## Crystals of two elements: density of states near the Fermi level and Fermi velocity

For 10 crystals of two elements, the density of states near the Fermi level and Fermi velocity were calculated with PW91 using GPAW, and the results are given below. These calculations started from structures that had already been relaxed with LDA. Mean atomic masses were taken from the formulas and did not come from the calculations.

<table>
<tr><th>crystal</th><th>mean atomic mass (u)</th><th>DOS within 0.2 eV of the Fermi level (states/eV per atom)</th><th>mean Fermi velocity (×10⁵ m/s)</th></tr>
<tr><td>MgB2 (P6/mmm)</td><td>15.3</td><td>0.23</td><td>8.4</td></tr>
<tr><td>TaC (zinc blende)</td><td>96.5</td><td>0.36</td><td>7.0</td></tr>
<tr><td>SeS (P4/mmm)</td><td>55.5</td><td>0.48</td><td>14.5</td></tr>
<tr><td>FeCo (CsCl type)</td><td>57.4</td><td>0.77</td><td>3.7</td></tr>
<tr><td>MnFe (CsCl type)</td><td>55.4</td><td>1.02</td><td>3.3</td></tr>
<tr><td>FePt (CsCl type)</td><td>125.5</td><td>1.25</td><td>3.4</td></tr>
<tr><td>FePd (CsCl type)</td><td>81.1</td><td>1.34</td><td>3.0</td></tr>
<tr><td>NiPt (R-3m)</td><td>126.9</td><td>1.38</td><td>3.5</td></tr>
<tr><td>NiPd (R-3m)</td><td>82.6</td><td>1.48</td><td>3.1</td></tr>
<tr><td>FeNi (CsCl type)</td><td>57.3</td><td>1.49</td><td>2.7</td></tr>
</table>

As a tendency, the density of states near the Fermi level was lower for crystals with a higher Fermi velocity. NiPt was an exception when compared with MnFe. Its Fermi velocity was higher, 3.5 ×10⁵ m/s against 3.3 ×10⁵ m/s, and yet its density of states near the Fermi level was higher, 1.38 states/eV per atom against 1.02 states/eV per atom. The mean density of states near the Fermi level was 1.45 states/eV per atom for the 3 crystals that contain nickel, and 0.78 states/eV per atom for the rest.